## Calculated Fermi velocity and net spin moment per atom of crystals that contain manganese

The table lists 7 crystals that contain manganese with their Fermi velocity and net spin moment per atom, all calculated with PBE in CP2K. The crystal structures were relaxed beforehand with PBEsol, a different method from the one used for these values.

\begin{tabular}{lrr}
\hline
crystal & mean Fermi velocity (×10⁵ m/s) & net moment per atom (μB) \\
\hline
MnCrTe2 (P-3m1) & 3.687 & 1.837 \\
MnAu2 (I4/mmm) & 8.585 & 1.347 \\
MnCrBiP (P3m1) & 3.210 & 1.278 \\
MnCrAsP (P3m1) & 3.177 & 1.096 \\
MnPd2Sb (Heusler) & 5.649 & 1.079 \\
MnN (wurtzite) & 2.829 & 0.706 \\
Mn3Ga (I4/mmm) & 3.150 & 0.426 \\
\hline
\end{tabular}

The largest net spin moment per atom in the set belongs to MnCrTe2 at 1.837 μB, the smallest to Mn3Ga at 0.426 μB. Sorting by net spin moment per atom roughly sorts by Fermi velocity as well, in the same direction. One case against the tendency: MnCrBiP has a net spin moment per atom of 1.278 μB and MnPd2Sb one of 1.079 μB, but the Fermi velocity of MnCrBiP (3.210 ×10⁵ m/s) is lower than that of MnPd2Sb (5.649 ×10⁵ m/s).